We use VASP with SOGGA11 to calculate the density of states near the Fermi level and formation energy of 6 crystals that contain vanadium. The table shows the results. We obtain the mean atomic mass from the formula, not from the calculations.

```
crystal	DOS within 0.2 eV of the Fermi level (states/eV per atom)	formation energy (eV/atom)	mean atomic mass (u)
VMo7 (P4/mmm)	0.6	-0.066	90.32
VAl2Mo5 (P-4m2)	0.4	-0.277	73.08
V2SnC (P6_3/mmc)	0.9	-0.558	58.15
V2GeC (P6_3/mmc)	0.7	-0.683	46.63
V2GaC (P6_3/mmc)	0.6	-0.660	45.90
V3MoN4 (P-6m2)	0.3	-1.025	38.10
```

Crystals with a higher formation energy tend to have a higher mean atomic mass as well. V2GaC does not follow this trend. Its formation energy is higher than that of V2GeC (-0.660 eV/atom against -0.683 eV/atom), but its mean atomic mass is lower (45.90 u against 46.63 u). At -0.066 eV/atom, the formation energy of VMo7 is the highest formation energy in the table. The lowest formation energy belongs to V3MoN4, with -1.025 eV/atom.